Fermi velocity, density and density of states near the Fermi level for a set of crystals of space group I-4m2

The Fermi velocity, density and density of states near the Fermi level given here for 8 crystals of space group I-4m2 are calculated values, obtained with r2SCAN in the unnamed plane-wave code. No calculation is involved in the mean atomic mass, which is given by the formula of each crystal.

| crystal | mean Fermi velocity (×10⁵ m/s) | density (g/cm³) | mean atomic mass (u) | DOS within 0.2 eV of the Fermi level (states/eV per atom) |
|---|---|---|---|---|
| AlSb | 12.038 | 5.3 | 74.4 | 0.4 |
| SnBi | 10.838 | 8.8 | 163.8 | 0.5 |
| PdPtGe | 10.008 | 12.6 | 124.7 | 0.3 |
| InNiAu2 | 7.051 | 14.3 | 141.9 | 0.4 |
| PdGe | 6.786 | 8.7 | 89.5 | 0.5 |
| NiPtSi | 5.823 | 11.3 | 94.0 | 0.5 |
| TiAl2Ir | 4.789 | 8.3 | 73.5 | 0.4 |
| NbAl2Ir | 3.544 | 9.2 | 84.8 | 0.6 |

- As a rule, crystals whose mean atomic mass is higher also have a higher density.
- An exception is formed by SnBi and PdPtGe: SnBi has the higher mean atomic mass (163.8 u against 124.7 u), yet its density is lower (8.8 g/cm³ against 12.6 g/cm³).
- More room is taken up by each atom in SnBi than in PdPtGe (30.9 Å³ against 16.5 Å³). This accounts for the lower density of SnBi, even though its atoms are heavier.
- The mean density is 7.6 g/cm³ among the 3 crystals that contain aluminium and 11.1 g/cm³ among the others.
- Among the crystals listed, InNiAu2 has the highest density, at 14.3 g/cm³, and AlSb the lowest, at 5.3 g/cm³.